# Calculated mean nearest-neighbour distance and basal-plane product of resistivity and mean free path for crystals of two elements

I calculated the mean nearest-neighbour distance and basal-plane product of resistivity and mean free path for 14 crystals of two elements with r2SCAN, using the unnamed code, and put the results in the table below.

<table>
<tr><th>crystal</th><th>mean nearest-neighbour distance (Å)</th><th>basal-plane product of resistivity and mean free path (×10⁻¹⁶ Ω m²)</th></tr>
<tr><td>AlAg (P3m1)</td><td>2.75</td><td>11.6</td></tr>
<tr><td>Pt4Mo (I4/m)</td><td>2.74</td><td>12.0</td></tr>
<tr><td>Al2Cu (P4/mmm)</td><td>2.49</td><td>10.7</td></tr>
<tr><td>SrPd5 (P6/mmm)</td><td>2.77</td><td>13.4</td></tr>
<tr><td>PtRh (P4/mmm)</td><td>2.74</td><td>3.4</td></tr>
<tr><td>TiGa3 (P4/mmm)</td><td>2.78</td><td>9.7</td></tr>
<tr><td>V3Mo (P4/mmm)</td><td>2.62</td><td>4.6</td></tr>
<tr><td>Hf2Pd (I4/mmm)</td><td>2.88</td><td>12.1</td></tr>
<tr><td>Ga3Ni2 (P-3m1)</td><td>2.42</td><td>11.6</td></tr>
<tr><td>Ag2H (CdI2 type)</td><td>2.16</td><td>18.4</td></tr>
<tr><td>AgAu3 (I4/mmm)</td><td>2.91</td><td>9.9</td></tr>
<tr><td>Na2In (I4/mcm)</td><td>3.21</td><td>33.0</td></tr>
<tr><td>TiGa2 (I4/mmm)</td><td>2.76</td><td>8.6</td></tr>
<tr><td>CoTe (NiAs type)</td><td>2.60</td><td>12.6</td></tr>
</table>

The basal-plane product of resistivity and mean free path and the mean nearest-neighbour distance don't appear to be related in any obvious way here. At the top end for basal-plane product of resistivity and mean free path is Na2In with 33.0 ×10⁻¹⁶ Ω m². At the bottom is PtRh with 3.4 ×10⁻¹⁶ Ω m².